I calculated the density of states near the Fermi level, band gap, volume per atom and density of 8 crystals of space group R-3m with rVV10, using VASP, and collected the results in the following table.

\begin{tabular}{lrrrr}
\hline
crystal & DOS within 0.2 eV of the Fermi level (states/eV per atom) & band gap (eV) & volume per atom (Å³) & density (g/cm³) \\
\hline
Ta2Al3Co & 0.82 & 0.00 & 14.9 & 9.31 \\
Ta2Al3Ni & 0.53 & 0.00 & 15.0 & 9.25 \\
Hg2SeS & 0.54 & 0.00 & 23.8 & 8.94 \\
GaAgO2 & 0.16 & 0.00 & 11.9 & 7.33 \\
PbS2 & 0.51 & 0.00 & 24.4 & 6.15 \\
GeSb2Se4 & 0.23 & 0.00 & 26.2 & 5.73 \\
Sb2As2S3 & 0.16 & 0.00 & 24.4 & 4.76 \\
GeSb2S4 & 0.43 & 0.00 & 23.4 & 4.51 \\
\hline
\end{tabular}

Ta2Al3Co had the highest density of all the crystals, 9.31 g/cm³, whereas the density of GeSb2S4 was the lowest, 4.51 g/cm³. When the crystals were compared, those with a higher density of states near the Fermi level mostly also had a higher density.

This did not hold for GeSb2S4 and GaAgO2. The density of states near the Fermi level of GeSb2S4 was higher, 0.43 states/eV per atom against 0.16 states/eV per atom, yet its density was lower, 4.51 g/cm³ against 7.33 g/cm³. The mean density was 5.00 g/cm³ for the 3 crystals that contain antimony and 8.20 g/cm³ for the remaining ones.